We calculated the maximum atomic spin moment and band gap of 9 crystals that contain oxygen with PBEsol0 in the unnamed code and give the results in the table. Structural relaxation was done first, with PBEsol, and the calculations here were run on the resulting structures. The column for mean atomic mass is taken from the formula alone.

| crystal | max. spin moment of an atom (μB) | mean atomic mass (u) | band gap (eV) |
|---|---|---|---|
| NbVMn2O7 (Cm) | 4.01 | 33.2 | 2.524 |
| ScFeBi2O6 (R3) | 3.98 | 61.5 | 4.180 |
| InFeO3 (R32) | 3.98 | 43.7 | 4.402 |
| GaFeO3 (R32) | 3.93 | 34.7 | 4.495 |
| Sr2MnGeO6 (P-3m1) | 2.61 | 39.9 | 4.659 |
| ScFeO3 (R32) | 3.95 | 29.8 | 4.757 |
| Ta2NiO6 (P-1) | 1.69 | 57.4 | 4.772 |
| ZnCr2O4 (I4_1/amd) | 2.44 | 33.3 | 4.963 |
| MgCr2O4 (I4_1/amd) | 2.44 | 27.5 | 5.165 |

In most cases a crystal whose band gap is larger than another's has a maximum atomic spin moment that is smaller. One case against the tendency: MgCr2O4 has a band gap of 5.165 eV and Ta2NiO6 one of 4.772 eV, but the maximum atomic spin moment of MgCr2O4 (2.44 μB) is larger than that of Ta2NiO6 (1.69 μB). A similar band gap does not mean a similar maximum atomic spin moment: ScFeO3 and Ta2NiO6 have band gaps of 4.757 eV and 4.772 eV but maximum atomic spin moments of 3.95 μB and 1.69 μB.